The following data cover 7 point defects in crystals that contain silicon. For each crystal they give the gap between filled and empty levels, maximum atomic spin moment and change in volume per atom, calculated with PBEsol in the unnamed plane-wave code.

| crystal | crystal structure | defect | gap between filled and empty levels (eV) | max. spin moment of an atom (μB) | change in volume (%) |
|---|---|---|---|---|---|
| Si2N2O | Cmc2_1 | Co-doped, cell of 40 atoms | 0.26 | 2.79 | 1.5 |
| SnSiO4 | Cmmm | 12.5% N | 0.63 | 0.62 | 1.7 |
| SiGeSnN4 | Pm | 6.25% C | 0.73 | 0.41 | 1.4 |
| CdCu2SiTe4 | I-42m | Br-doped, cell of 32 atoms | 0.00 | 0.24 | 0.4 |
| SiO2 | P3_221 | Al-doped, cell of 54 atoms | 0.04 | 0.14 | 1.5 |
| Y2Si2O7 | P2_1/m | Ga-doped, cell of 44 atoms | 0.00 | 0.11 | 1.0 |
| Si3N4 | I-43d | 8.33% Al | 0.00 | 0.06 | 1.5 |

Where the maximum atomic spin moment is larger, the gap between filled and empty levels is usually larger as well. The trend does not hold for Co-doped Si2N2O relative to SiGeSnN4 with 6.25% C. The maximum atomic spin moment is larger for Co-doped Si2N2O (2.79 μB) than for SiGeSnN4 with 6.25% C (0.41 μB). The gap between filled and empty levels of Co-doped Si2N2O (0.26 eV) is nonetheless smaller than that of SiGeSnN4 with 6.25% C (0.73 eV).